The table below covers 14 crystals that contain oxygen. The band gap and volume per atom in it were calculated with PBE, using CP2K.

```
crystal           structure  band gap (eV)  volume per atom (Å³)
Sr3TiMoO8               R3m          2.439                 15.66
BaTaNO2              P4/mmm          0.431                 14.03
Sr2HfSnO6              P4/m          2.946                 13.96
LaHO2                P2_1/m          3.951                 13.79
BiSbO4                P-4m2          0.000                 13.68
ScGaAu2O4             P-3m1          0.000                 13.39
ZnGa2PbO6             P-6m2          0.000                 12.58
Y2ScAlO6                 R3          4.370                 12.42
Mg2SiH2O5              Imm2          4.120                 12.17
ScAl2BiO6             P-3m1          1.991                 11.87
LiWO3      cubic perovskite          0.000                 11.61
MgO2                   R-3m          2.299                 10.59
ZnAl2O4              spinel          3.833                  9.76
LiWO2                  R-3m          0.000                  9.16
```

Volume per atom and band gap don't seem to be connected in any clear way for these crystals. If you look at LaHO2 and BiSbO4, the volume per atom is close, 13.79 Å³ versus 13.68 Å³, but the band gap is 3.951 eV versus 0.000 eV, which is a clear difference. Among these crystals, Sr3TiMoO8 has the largest volume per atom, 15.66 Å³, while LiWO2 has the smallest, 9.16 Å³.

With PBE, volumes usually come out slightly larger than measured ones, which makes the densities slightly too low.